**Elastic constant C13, elastic constant C44 and elastic constant C33 calculated for crystals that contain selenium**

For 7 crystals that contain selenium, the elastic constant C13, elastic constant C44 and elastic constant C33 were calculated with MACE-MPA-0+D3(BJ), using MACE. The results are given in the table below. Unlike the other columns, the mean atomic mass comes from the formula alone, not from the calculations.

| crystal | structure | C13 (GPa) | C44 (GPa) | C33 (GPa) | mean atomic mass (u) |
|---|---|---|---|---|---|
| SeCO | R3m | 5 | 1.6 | 21.50 | 36 |
| Sn4SeS7 | P3m1 | 12 | 12.9 | 35.30 | 65 |
| Zr2Se3S | P3m1 | 8 | 8.8 | 44.78 | 75 |
| In2SeS | P-3m1 | 13 | 9.6 | 52.83 | 85 |
| Cu2Bi2SeSO2 | P4mm | 68 | 32.2 | 109.27 | 86 |
| Ga3In5Se8 | P3m1 | 11 | 9.5 | 46.56 | 88 |
| SnSe2 | CdI2 type | 9 | 7.7 | 24.16 | 92 |

The elastic constant C44 ranges from 1.6 GPa for SeCO to 32.2 GPa for Cu2Bi2SeSO2. The elastic constant C44 and the elastic constant C13 mostly move in the same direction. A crystal with a higher elastic constant C44 usually also has a higher elastic constant C13. Comparing Sn4SeS7 with In2SeS shows an exception. The elastic constant C44 of Sn4SeS7 is higher (12.9 GPa against 9.6 GPa), while its elastic constant C13 is lower (12 GPa against 13 GPa). Taking the 4 crystals that contain sulfur as one group, their mean elastic constant C44 is 15.9 GPa. The remaining crystals have a mean of 6.3 GPa.